**Calculated values of elastic constant C44 and band gap across crystals of three elements**

Each row of the table corresponds to one of 12 crystals of three elements and gives its elastic constant C44 and band gap. The values were calculated with WC using GPAW.

```
crystal                    C44 (GPa)  band gap (eV)
KTaO3 (cubic perovskite)          99          2.096
ScPdP (half-Heusler)              62          0.607
HfInAu (half-Heusler)             69          0.357
MgTiO3 (cubic perovskite)         73          1.736
GaB3P4 (P-43m)                   124          0.237
TiSiO4 (F-43m)                    34          4.100
LaAlGa (P-6m2)                    56          0.000
ZrNiSn (half-Heusler)             72          0.508
ScNiP (half-Heusler)              79          0.592
ScNiSb (half-Heusler)             70          0.269
HfNiGe (half-Heusler)             92          0.598
ZrSiO4 (F-43m)                    26          5.143
```

There is no evident connection between the elastic constant C44 and the band gap of the crystals listed here. Among the crystals listed, the highest elastic constant C44 belongs to GaB3P4 (124 GPa) and the lowest elastic constant C44 to ZrSiO4 (26 GPa).

With WC, calculated band gaps tend to come out smaller than the measured values.